All entries in the table below, the distance to the site's neighbours and change in volume per atom of 12 point defects in crystals that contain silicon, are results of calculations with PBEsol performed in the unnamed plane-wave code.

| crystal | crystal structure | defect | mean distance to neighbours (Å) | change in volume (%) |
|---|---|---|---|---|
| SiGe9 | I-4m2 | Al-doped, cell of 50 atoms | 2.46 | 0.5 |
| Si3C | R3m | 25% B | 2.00 | 3.9 |
| SiSn | Cm | 25% Ga | 2.45 | −6.4 |
| CoCuSi2 | Pmc2_1 | 25% Pt | 2.44 | 4.1 |
| CoSi2 | fluorite | 6.25% Cd | 2.44 | 3.1 |
| SiC | P3m1 | Li-doped, cell of 70 atoms | 2.08 | 0.6 |
| Co2PdSi6 | P-3m1 | Mo-doped, cell of 36 atoms | 2.52 | 0.2 |
| Mg2Si2AsP3 | C2 | 16.7% S | 2.44 | 0.2 |
| Y2Si2O7 | C2/m | 16.7% Sc | 2.12 | −2.3 |
| TiSi2 | Fddd | 25% Mg | 2.77 | 3.6 |
| Si3N4 | P6_3/m | 8.33% Pb | 2.05 | 5.2 |
| TiSiGe | Fdd2 | 25% Zr | 2.79 | 4.1 |

Of the crystals in the table, Si3N4 with 8.33% Pb has the largest change in volume per atom, at 5.2 %, and SiSn with 25% Ga the smallest, at −6.4 %. Knowing the distance to the site's neighbours of a crystal here tells us little about its change in volume per atom, since the two do not appear to be related in any clear way. With a distance to the site's neighbours of 2.45 Å for SiSn with 25% Ga and 2.44 Å for CoSi2 with 6.25% Cd, the two crystals are close in this respect, but their change in volume per atom values of −6.4 % and 3.1 % are clearly apart.